The table lists 11 point defects in crystals that contain aluminium. For each one it gives the maximum atomic spin moment and maximum gap near the Fermi level. All values were calculated with PBE in Quantum ESPRESSO. We did not relax the structures with the same method. The relaxation was done before, with PBEsol.

| crystal | crystal structure | defect | max. spin moment of an atom (μB) | max. gap near the Fermi level (eV) |
|---|---|---|---|---|
| Mg3Al2O6 | R3m | 16.7% N | 0.72 | 1.493 |
| AlGaO3 | R-3 | 16.7% N | 0.56 | 2.486 |
| LiAlO2 | P4_12_12 | Al vacancy, cell of 31 atoms | 0.52 | 4.246 |
| Al3InN4 | P-43m | In vacancy, cell of 31 atoms | 0.47 | 1.527 |
| AlN | zinc blende | C-doped, cell of 54 atoms | 0.33 | 2.516 |
| Al2GaInN4 | Pm | Hg-doped, cell of 32 atoms | 0.16 | 1.622 |
| AlPO4 | I-4 | Ge-doped, cell of 30 atoms | 0.15 | 5.291 |
| Al2O3 | R-3c | Pb-doped, cell of 40 atoms | 0.14 | 2.985 |
| InAlN2 | I-42d | Hg-doped, cell of 40 atoms | 0.12 | 0.662 |
| LaAlO3 | R-3c | Cd-doped, cell of 40 atoms | 0.12 | 4.121 |
| Al3BN4 | P-42m | Li interstitial, +2.4% biaxial strain in the (001) plane, cell of 33 atoms | 0.09 | 1.476 |

Ge-doped AlPO4 has the largest maximum gap near the Fermi level in the table, with 5.291 eV. Hg-doped InAlN2 has the smallest maximum gap near the Fermi level, with 0.662 eV. The maximum atomic spin moment does not tell you much about the maximum gap near the Fermi level here. We see no clear trend. Split the table into two groups. The 6 crystals that contain oxygen have a mean maximum gap near the Fermi level of 3.437 eV. The rest have a mean of 1.561 eV.